Below you will find 9 crystals that contain tin, together with their density, net spin moment per atom and mean nearest-neighbour distance. These numbers were calculated using the unnamed code and HISS.

```
crystal	structure	density (g/cm³)	net moment per atom (μB)	mean nearest-neighbour distance (Å)
HfVSn2O8	Immm	7.2	0.08	1.9760
CoNiPd4Sn2	Pmmm	10.7	0.24	2.7299
CoRu5Sn6	C2/m	9.2	0.45	2.6580
VSnO4	Pmn2_1	5.4	0.17	1.9133
VSnO4	Cmmm	6.1	0.17	1.9262
VSnO2	R-3m	6.2	0.50	2.0998
MnRu5Sn6	C2/m	9.0	0.64	2.6770
V6AlSn	Pm-3	6.7	0.36	2.2907
FeRu5Sn6	C2/m	9.2	0.58	2.6590
```

- Of the crystals in the table, CoNiPd4Sn2 has the highest density, at 10.7 g/cm³, and VSnO4 (Pmn2_1) has the lowest, at 5.4 g/cm³.
- As a rule, crystals with a higher density also have a larger mean nearest-neighbour distance, though there are exceptions.
- Not every pair follows this. The mean nearest-neighbour distance of CoRu5Sn6 (2.6580 Å) is smaller than that of MnRu5Sn6 (2.6770 Å), even though CoRu5Sn6 has a higher density, 9.2 g/cm³ against 9.0 g/cm³.